## Band gap, volume per atom and density for a set of crystals that contain phosphorus

The table lists the band gap, volume per atom and density of 15 crystals that contain phosphorus, calculated with WC in GPAW 26.7.0.

| crystal | band gap (eV) | volume per atom (Å³) | density (g/cm³) |
|---|---|---|---|
| Ga4PN3 (P-43m) | 0.000 | 13.767 | 5.31 |
| Al4PN3 (P-43m) | 0.000 | 12.666 | 2.96 |
| AlGaPN (R3m) | 0.000 | 15.341 | 3.83 |
| KMgP (P4/nmm) | 1.758 | 24.535 | 2.13 |
| InB3P4 (P-43m) | 0.000 | 14.636 | 3.85 |
| MgAs2P2 (P2_1/c) | 0.000 | 21.296 | 3.68 |
| MgP4 (P2_1/c) | 0.351 | 19.369 | 2.54 |
| Al3As2P (Imm2) | 1.308 | 22.078 | 3.28 |
| CaGa2P2 (P6_3/mmc) | 0.150 | 20.887 | 3.84 |
| Mg4PCl5 (P-62m) | 2.714 | 24.287 | 2.09 |
| AlGa2SbP2 (P3m1) | 0.000 | 23.098 | 4.20 |
| Cu3P (ReO3 type) | 0.452 | 20.401 | 4.51 |
| Al3As2P (Cc) | 1.339 | 22.077 | 3.28 |
| Ga2AsP (P-4m2) | 0.926 | 21.760 | 4.68 |
| Al2BAsP2 (I-4m2) | 0.579 | 17.994 | 3.10 |

The volume per atom generally follows the band gap. A larger band gap usually comes with a larger volume per atom, though not in every case. Al2BAsP2 and AlGa2SbP2 go against this tendency. The band gap of Al2BAsP2 is larger (0.579 eV against 0.000 eV), while its volume per atom is smaller: 17.994 Å³ against 23.098 Å³.